For 12 point defects in crystals that contain phosphorus I computed the distance to the site's neighbours and change in volume per atom with TPSS. The calculations were carried out in VASP 6.6.1, and the table summarizes the results.

```json
[
  {"crystal": "Al2GaP2N", "crystal structure": "P3m1", "defect": "Hg-doped, cell of 24 atoms", "mean distance to neighbours (Å)": 2.4807, "change in volume (%)": 2.10},
  {"crystal": "Al3SbAsP", "crystal structure": "P3m1", "defect": "Te-doped, +2.4% biaxial strain in the (0001) plane, cell of 24 atoms", "mean distance to neighbours (Å)": 2.7262, "change in volume (%)": -0.71},
  {"crystal": "Ca2P", "crystal structure": "R-3m", "defect": "25% O, −1% biaxial strain in the (0001) plane", "mean distance to neighbours (Å)": 2.5896, "change in volume (%)": -5.34},
  {"crystal": "In2Pt10AsP", "crystal structure": "Pmmm", "defect": "5% Ga", "mean distance to neighbours (Å)": 2.8579, "change in volume (%)": 0.50},
  {"crystal": "Ga5Sb4P", "crystal structure": "R3m", "defect": "20% Ge", "mean distance to neighbours (Å)": 2.7304, "change in volume (%)": 2.28},
  {"crystal": "TaWMo2P4", "crystal structure": "Pmm2", "defect": "25% B", "mean distance to neighbours (Å)": 2.3678, "change in volume (%)": -5.28},
  {"crystal": "Au2P3", "crystal structure": "C2/m", "defect": "16.7% Te", "mean distance to neighbours (Å)": 2.7393, "change in volume (%)": 10.29},
  {"crystal": "MgPd5P", "crystal structure": "P4/mmm", "defect": "Cd-doped, cell of 28 atoms", "mean distance to neighbours (Å)": 2.8319, "change in volume (%)": 0.65},
  {"crystal": "PdP2", "crystal structure": "C2/c", "defect": "12.5% Si", "mean distance to neighbours (Å)": 2.3120, "change in volume (%)": 0.15},
  {"crystal": "Ga2In2As3P", "crystal structure": "R3m", "defect": "Sn-doped, cell of 32 atoms", "mean distance to neighbours (Å)": 2.6991, "change in volume (%)": 1.31},
  {"crystal": "Fe2P", "crystal structure": "P4/nmm", "defect": "25% Mn", "mean distance to neighbours (Å)": 2.3180, "change in volume (%)": 3.29},
  {"crystal": "Al2BiP", "crystal structure": "R-3m", "defect": "12.5% Hf, −1.2% biaxial strain in the (0001) plane", "mean distance to neighbours (Å)": 2.5832, "change in volume (%)": 0.27}
]
```

Knowing the change in volume per atom of a crystal here gives no clear indication of its distance to the site's neighbours. Of the crystals in the table, In2Pt10AsP with 5% Ga has the largest distance to the site's neighbours, 2.8579 Å, and PdP2 with 12.5% Si has the smallest, 2.3120 Å. The mean distance to the site's neighbours is 2.7611 Å among the 3 crystals that contain arsenic and 2.5503 Å among those that do not.